Table of maximum gap near the Fermi level, change in volume per atom and distance to the site's neighbours for point defects in crystals that contain phosphorus

This table gives the maximum gap near the Fermi level, change in volume per atom and distance to the site's neighbours of 11 point defects in crystals that contain phosphorus as calculated with r2SCAN in GPAW.

| crystal | crystal structure | defect | max. gap near the Fermi level (eV) | change in volume (%) | mean distance to neighbours (Å) |
|---|---|---|---|---|---|
| AlInSbP | R3m | 25% Be | 0.6 | -3.4 | 2.403 |
| Y2CdP2Br2 | R3m | 25% Se | 0.6 | -2.5 | 2.856 |
| CdP2 | I4_122 | 25% Ag | 0.8 | -1.7 | 2.568 |
| K4HgP2 | R-3m | Sr-doped, cell of 28 atoms | 1.3 | -1.4 | 3.615 |
| AlInAsP | R3m | Zn-doped, cell of 28 atoms | 1.6 | -0.2 | 2.444 |
| Al2In2AsP3 | Pm | Si-doped, cell of 32 atoms | 1.0 | -0.2 | 2.484 |
| AlIn3AsP3 | P3m1 | 8.33% Si | 0.9 | 0.5 | 2.511 |
| Al3As2P | Cm | Mg-doped, cell of 36 atoms | 1.8 | 0.9 | 2.539 |
| Al2AsP | P-4m2 | 12.5% Te | 1.6 | 1.2 | 2.690 |
| Al4As3P | Amm2 | Te-doped, cell of 32 atoms | 1.8 | 1.9 | 2.695 |
| B3AsP2 | Pmm2 | Be-doped, cell of 24 atoms | 1.1 | 2.0 | 2.086 |

If only the 7 crystals that contain arsenic are taken, the mean maximum gap near the Fermi level is 1.4 eV. For the crystals that remain it is 0.8 eV. As a rule, where the change in volume per atom is larger, the maximum gap near the Fermi level is larger too. The tendency does not hold for AlIn3AsP3 with 8.33% Si compared with Sr-doped K4HgP2. With 0.5 % its change in volume per atom is larger than the -1.4 % of Sr-doped K4HgP2, while its maximum gap near the Fermi level of 0.9 eV is smaller than 1.3 eV.